Here we compare 11 point defects in crystals that contain aluminium by their maximum shift of a host atom, defect formation energy and maximum gap near the Fermi level. Every value comes from a PBEsol calculation in VASP.

```
crystal     crystal structure                                               defect  max. shift of a host atom (Å)  defect formation energy (eV)  max. gap near the Fermi level (eV)
Ga3AlN4                 P-43m                         Al vacancy, cell of 31 atoms                            0.2                           9.3                                 1.7
Sc5Al2N7                 C2/m           Sc vacancy (site 2 of 3), cell of 41 atoms                            0.2                           9.1                                 0.6
AlIn3O6                    R3           In vacancy (site 1 of 3), cell of 39 atoms                            0.2                           8.4                                 1.7
ZnAl4CdO8               F-43m  O vacancy (next to 3 Al and 1 Zn), cell of 27 atoms                            0.4                           5.9                                 2.0
Al6GaAs6P                  Cm           Al vacancy (site 2 of 6), cell of 27 atoms                            0.3                           4.1                                 1.1
Al5SbAs3P                  Cm                    Al interstitial, cell of 31 atoms                            0.2                           2.6                                 0.3
Al3As2P                 I-4m2                     H interstitial, cell of 31 atoms                            1.0                           1.8                                 1.0
AlN                  wurtzite                     O interstitial, cell of 37 atoms                            0.5                           1.2                                 3.8
ZnAl2S4                spinel                     O interstitial, cell of 29 atoms                            0.7                          -0.7                                 1.7
Sc2AlGa2N5               R-3m                  Sc-on-Al antisite, cell of 40 atoms                            0.1                          -1.1                                 0.9
GaAl3N4                Pmn2_1                  Al-on-Ga antisite, cell of 32 atoms                            0.0                          -1.8                                 3.6
```

The largest maximum gap near the Fermi level belongs to the O interstitial in AlN (3.8 eV) and the smallest to the Al interstitial in Al5SbAs3P (0.3 eV). In these crystals, the maximum gap near the Fermi level does not follow the defect formation energy in any clear way. The 3 crystals that contain phosphorus have a mean maximum gap near the Fermi level of 0.8 eV, while the others average 2.0 eV. The defects are neutral, and their energies refer to atoms exchanged with the pure elements.